# Crystals that contain sulfur compared by band gaps

The table lists band gaps for 10 crystals that contain sulfur, calculated with PBE in VASP 6.6.1. Geometries come from an earlier relaxation with PBEsol. The mean atomic mass is not a calculated result but follows from the formula.

```
crystal	mean atomic mass (u)	band gap (eV)
Mg2SeS (P3m1)	39.9	2.88
AgGaS2 (I-42d)	60.4	0.94
Pt2TeSeS2 (Pm)	110.1	0.00
HfVS4 (R-3m)	59.6	0.00
Ti2GaSeS2 (C2)	51.4	0.00
LiVGaS4 (Imma)	36.5	0.00
Nb2S5 (I4/mmm)	49.4	0.00
Pb2SeS (R-3m)	131.4	0.27
Zn2SeS (R3m)	60.4	1.55
PtSn3SeS7 (R3m)	71.2	0.78
```

HfVS4 and Zn2SeS have nearly the same mean atomic mass (59.6 u and 60.4 u) but clearly different band gaps (0.00 eV and 1.55 eV). Here the mean atomic mass gives no clear indication of the band gap.